# Computed lattice parameter a, density and band gap for crystals of space group R-3

Using VASP 6.6.1 at the TM level, I obtained the lattice parameter a, density and band gap for 10 crystals of space group R-3, as tabulated below. I list the mean atomic mass for reference. It follows from the chemical formula rather than from the calculations.

```
crystal    a (Å)  mean atomic mass (u)  density (g/cm³)  band gap (eV)
La2MgHfO6  5.715                  57.7            7.398          4.496
La2MgSiO6  5.390                  42.6            6.424          3.813
KTaO3      5.456                  53.6            5.872          4.695
CaSnO3     5.539                  41.4            5.077          3.080
La2MgTiO6  5.589                  44.6            6.108          3.327
La2MgGeO6  5.518                  47.1            6.671          4.373
CaTiO3     5.316                  27.2            3.690          3.728
CaGeO3     5.180                  32.1            4.546          3.926
Ni5AuSn6   6.918                 100.2            9.493          0.000
CaPbO3     5.746                  59.1            6.710          1.539
```

- I find the largest lattice parameter a for Ni5AuSn6 and the smallest for CaGeO3, at 6.918 Å and 5.180 Å respectively.
- A larger lattice parameter a mostly goes along with a higher mean atomic mass in this set.
- Compare CaSnO3 and KTaO3. The lattice parameter a of CaSnO3 is larger (5.539 Å against 5.456 Å), but its mean atomic mass is lower (41.4 u against 53.6 u), contrary to the tendency.
- The series CaGeO3 5.180 Å, CaSnO3 5.539 Å, CaPbO3 5.746 Å shows a steady rise in lattice parameter a from one member to the next.